**Calculated electron affinity and ionisation energy of films that contain sulfur**

This section collects electron affinity and ionisation energy for 9 films that contain sulfur. All values are my own PBE results from the unnamed code.

```
crystal          crystal structure                    film  electron affinity (eV)  ionisation energy (eV)
LiCuS(11-20)              P6_3/mmc                   7.8 Å                    3.17                   5.417
AgGaS2(110)                  I-42d                   8.2 Å                    4.32                   5.957
CuAgAs2S2(100)              Pmn2_1                   5.8 Å                    3.92                   5.003
Cd5Se2S3(010)                   Cm                   8.5 Å                    4.36                   5.895
GaCuS2(100)                 Pmn2_1                   3.8 Å                    4.07                   5.179
Ga2Ag2TeS3(110)                  –  8 Å, Te at the surface                    3.87                   5.536
Mg5TeSe3S(100)                Imm2                   6.4 Å                    3.35                   5.353
Cd5Se4S(100)                  Imm2                   8.7 Å                    4.37                   5.779
LaAgSO(100)                 P4/nmm                  16.4 Å                    2.89                   4.012
```

Crystals with a larger electron affinity mostly have a higher ionisation energy as well. The tendency does not hold for CuAgAs2S2(100) and LiCuS(11-20). Although CuAgAs2S2(100) has the larger electron affinity, 3.92 eV compared with 3.17 eV, its ionisation energy of 5.003 eV is lower than the 5.417 eV of LiCuS(11-20). The electron affinity ranges from 2.89 eV for LaAgSO(100) to 4.37 eV for Cd5Se4S(100).